**Calculated Poisson's ratio, longitudinal speed of sound and density for crystals of space group Cm**

For 9 crystals of space group Cm, the Poisson's ratio, longitudinal speed of sound and density given here were computed at the PET-MAD-S 1.6+D3(BJ) level using UPET 0.3.1.

```
crystal       Poisson's ratio  longitudinal speed of sound (km/s)  density (g/cm³)
Sc4AlIn3N8               0.23                               8.019              6.1
Sc4AlGaIn2N8             0.24                               8.199              5.9
Ga4SbAs2P                0.24                               4.759              5.2
Sb4TeSe5                 0.26                               3.268              6.0
Ga3In3Sb2P4              0.28                               4.616              5.0
Al2Ga3InSb6              0.28                               4.029              5.2
AlGaIn3Sb5               0.29                               3.767              5.4
AlGaSe3                  0.30                               4.363              5.0
Mg3CdSe2S2               0.35                               4.803              3.4
```

The Poisson's ratios and densities broadly run against each other: where the Poisson's ratio is higher, the density is mostly lower. The trend does not hold for Sb4TeSe5 and Ga4SbAs2P. Although the Poisson's ratio of Sb4TeSe5 is higher (0.26 compared with 0.24), its density of 6.0 g/cm³ is higher than the 5.2 g/cm³ of Ga4SbAs2P. The highest density in the table belongs to Sc4AlIn3N8 (6.1 g/cm³), and the lowest to Mg3CdSe2S2 (3.4 g/cm³).